Computed values for crystals of space group C2/c: mean nearest-neighbour distance, density and effective hole mass

For 9 crystals of space group C2/c, the mean nearest-neighbour distance, density and effective hole mass were calculated with r2SCAN, using the unnamed code, and are collected in the table below. Of the listed quantities, the mean atomic mass is the one that does not depend on the calculations, since the formula determines it.

| crystal | mean nearest-neighbour distance (Å) | density (g/cm³) | hole mass (mₑ) | mean atomic mass (u) |
|---|---|---|---|---|
| Nb2O5 | 1.857 | 5.224 | 3.811 | 38.0 |
| Sr3Si2P4 | 2.521 | 3.250 | 1.348 | 49.2 |
| ScAlO3 | 1.908 | 4.229 | 0.942 | 24.0 |
| Mg3Al2N4 | 1.971 | 3.129 | 0.806 | 20.3 |
| Ca2In2O5 | 2.148 | 5.254 | 0.756 | 43.3 |
| Sr3Si2As4 | 2.614 | 4.210 | 0.404 | 68.7 |
| YScGaN3 | 2.175 | 5.666 | 0.343 | 40.9 |
| Sr3Si2Sb4 | 2.786 | 4.527 | 0.327 | 89.6 |
| AuSbTe | 2.715 | 8.691 | 0.207 | 148.8 |

No crystal in the table has an effective hole mass above that of Nb2O5, which is 3.811 mₑ, and none has one below that of AuSbTe, which is 0.207 mₑ. There is a general trend in the table. When the mean nearest-neighbour distance is larger, the effective hole mass is in most cases smaller. Compare Sr3Si2P4 with Mg3Al2N4: the mean nearest-neighbour distance is larger for Sr3Si2P4 (2.521 Å) than for Mg3Al2N4 (1.971 Å), while the effective hole mass of Sr3Si2P4 (1.348 mₑ) is larger than that of Mg3Al2N4 (0.806 mₑ). This is an exception to the tendency. Along the series Sr3Si2P4 1.348 mₑ, Sr3Si2As4 0.404 mₑ, Sr3Si2Sb4 0.327 mₑ, where one element moves down its group, the effective hole mass falls at each step.